Computed mean nearest-neighbour distance and entropy at 298 K for crystals of two elements

The mean nearest-neighbour distance and entropy at 298 K shown here for 9 crystals of two elements were not measured but calculated, with LDA as implemented in VASP.

```
crystal	structure	mean nearest-neighbour distance (Å)	entropy at 298 K (J/(K·mol of atoms))
CaTl	CsCl type	3.25	47.0
CaPd	CsCl type	2.96	41.2
InAs	zinc blende	2.61	38.6
InRh	CsCl type	2.74	36.7
AlIr	CsCl type	2.58	27.1
HfAl3	Cu3Au type	2.85	26.6
ScS	rock salt	2.55	25.7
AlRh	CsCl type	2.56	24.7
BAs	zinc blende	2.06	15.5
```

Among these crystals, BAs had the smallest mean nearest-neighbour distance (2.06 Å) and CaTl the largest (3.25 Å). A tendency was apparent for the entropy at 298 K to be higher in crystals whose mean nearest-neighbour distance was larger. This did not hold for HfAl3 and InAs. The mean nearest-neighbour distance of HfAl3, 2.85 Å, exceeded that of InAs, 2.61 Å, but the entropy at 298 K of HfAl3 was lower, at 26.6 J/(K·mol of atoms) against 38.6 J/(K·mol of atoms).